We calculated the band gap, mean nearest-neighbour distance and density for 11 crystals of space group R3m that contain oxygen with PBEsol in GPAW. The results are given in the table. The mean atomic mass in the table was not a result of the calculations but followed directly from the formula.

```
crystal    band gap (eV)  mean atomic mass (u)  mean nearest-neighbour distance (Å)  density (g/cm³)
ZnCdO2              0.00                    52                                 2.01            6.323
CdSnO3              0.00                    56                                 2.14            6.979
Sc2TeSeO            0.00                    62                                 2.46            5.474
InAgO3              0.00                    54                                 2.05            7.017
RuBiO3              0.00                    72                                 2.04            9.473
WSiSn2O8            1.72                    48                                 1.76            3.006
ZnSiO3              2.01                    28                                 1.79            4.961
Sr3TiMoO8           2.71                    41                                 1.93            4.627
Ca3SbPO8            3.23                    31                                 1.84            3.957
KPCO                3.27                    25                                 1.73            1.537
ZrHfGe2O6           3.50                    51                                 1.99            6.042
```

The table showed a tendency for the band gap to be smaller in crystals whose mean atomic mass was higher. This did not hold for ZrHfGe2O6 and ZnSiO3. Although the mean atomic mass was higher for ZrHfGe2O6 (51 u) than for ZnSiO3 (28 u), the band gap of ZrHfGe2O6 (3.50 eV) was larger than that of ZnSiO3 (2.01 eV).